**Elastic constant C11, Poisson's ratio and elastic constant C44 for a set of crystals that contain chromium**

The following values of elastic constant C11, Poisson's ratio and elastic constant C44 were calculated for 10 crystals that contain chromium with SevenNet-l3i5, using SevenNet.

```
crystal    structure  C11 (GPa)  Poisson's ratio  C44 (GPa)
Cr3NiPb4       P-3m1      63.20            0.366      38.50
NbCrC           P3m1     273.92            0.388      40.10
CrMoSiC          R3m     233.24            0.392      44.38
CrMo3C2N2      P-6m2     505.38            0.374      55.08
CrNi3          P-6m2     367.88            0.369      57.41
Hf4CrCN4         R3m     368.53            0.361      68.24
MnCrAs2        P-3m1     167.41            0.286      69.51
Hf4CrN5         I4/m     339.79            0.361      74.57
Ti4CrN5         I4/m     423.62            0.311      91.34
Hf2Cr3CN4       R-3m     415.82            0.345     109.78
```

The Poisson's ratio ranges from 0.286 for MnCrAs2 to 0.392 for CrMoSiC. The Poisson's ratio is mostly lower where the elastic constant C44 is higher, though not in every case. CrMoSiC and Cr3NiPb4 run against this tendency: CrMoSiC has the higher elastic constant C44 (44.38 GPa against 38.50 GPa), yet its Poisson's ratio is higher (0.392 against 0.366). Averaged over the 5 crystals that contain carbon, the Poisson's ratio is 0.372, against 0.339 for the rest. Hf4CrCN4 and MnCrAs2 have nearly the same elastic constant C44 (68.24 GPa and 69.51 GPa), but their Poisson's ratio differs clearly: 0.361 against 0.286.